For each of 8 crystals of space group C222, maximum zone-centre phonon frequency without LO shift, minimum optical phonon frequency, density and Poisson's ratio are given. These were obtained with PET-OMAD-S, run in UPET.

| crystal | max. phonon at Γ, no LO shift (cm⁻¹) | min. optical phonon at Γ (cm⁻¹) | density (g/cm³) | Poisson's ratio |
|---|---|---|---|---|
| TiNb2Si6 | 383.5 | 133 | 5.22 | 0.206 |
| HfTa2Si6 | 384.6 | 103 | 8.86 | 0.214 |
| In4Cu2AsPSe4 | 312.3 | 46 | 5.59 | 0.328 |
| TiV2Si6 | 414.8 | 138 | 4.56 | 0.199 |
| TiTa2Si6 | 397.0 | 112 | 7.54 | 0.210 |
| HfW2Si6 | 411.6 | 122 | 9.39 | 0.227 |
| HfMo2Si6 | 407.4 | 132 | 7.09 | 0.223 |
| Ga4Cu2AsPSe4 | 345.5 | 60 | 5.35 | 0.304 |

At 0.328, the Poisson's ratio of In4Cu2AsPSe4 is the highest in the table. The lowest is that of TiV2Si6, at 0.199. A higher Poisson's ratio mostly goes with a lower minimum optical phonon frequency here.

Compare HfW2Si6 (Poisson's ratio 0.227, minimum optical phonon frequency 122 cm⁻¹) with HfTa2Si6 (Poisson's ratio 0.214, minimum optical phonon frequency 103 cm⁻¹). HfW2Si6 has the higher Poisson's ratio, yet the higher minimum optical phonon frequency. For the series TiV2Si6 0.199, TiNb2Si6 0.206, TiTa2Si6 0.210, one element is replaced by the next heavier member of its group each time. The Poisson's ratio rises at every step.